Results for crystals of space group I4/mmm that contain silicon: densities of states near the Fermi level

Here the calculated densities of states near the Fermi level are shown for 8 crystals of space group I4/mmm that contain silicon. The values come from LDA calculations carried out in Elk. The crystal structures used here were relaxed beforehand with PBEsol. Unlike the other columns, the mean atomic mass needs no calculation, since it is fixed by the formula alone.

```
crystal   mean atomic mass (u)  DOS within 0.2 eV of the Fermi level (states/eV per atom)
MoSi2                     50.7                                                      0.086
LaRu2Si2                  79.4                                                      0.431
Si2Sn                     58.3                                                      0.458
LuRu2Si2                  86.7                                                      0.503
YRu2Si2                   69.4                                                      0.504
ZrCo2Si2                  53.1                                                      0.519
YNi2Si2                   52.5                                                      0.614
LaNi2Si2                  62.5                                                      0.794
```

For these crystals, the mean atomic mass does not follow the density of states near the Fermi level in any clear way. At 0.794 states/eV per atom, the density of states near the Fermi level of LaNi2Si2 is the highest in this set, while MoSi2 has the lowest density of states near the Fermi level, 0.086 states/eV per atom.